For 9 crystals that contain oxygen, the formation energy and maximum zone-centre phonon frequency without LO shift listed in the table are results of calculations carried out with MACE at the MACE-MPA-0 level.

\begin{tabular}{lrrr}
\hline
crystal & structure & formation energy (eV/atom) & max. phonon at Γ, no LO shift (cm⁻¹) \\
\hline
TiSi2GeO8 & P3m1 & -2.65 & 1121.2 \\
ZnGa2GeO6 & I4/m & -1.33 & 1107.8 \\
LaIn2BO6 & R32 & -2.08 & 982.3 \\
BaCaZr2O6 & Amm2 & -3.33 & 757.5 \\
YAl2GaO6 & R32 & -2.89 & 746.4 \\
Cs2TaNbO6 & Fm-3m & -2.43 & 734.9 \\
KLuZr2O6 & Pmm2 & -3.26 & 721.0 \\
Mg4CuO5 & R-3m & -2.35 & 617.6 \\
GePbS2O2 & Cmmm & -0.56 & 433.7 \\
\hline
\end{tabular}

Across the table, the formation energy and the maximum zone-centre phonon frequency without LO shift appear largely unrelated. Whether all of these crystals can be made is not something calculations of this kind can settle, and some of them exist only on paper.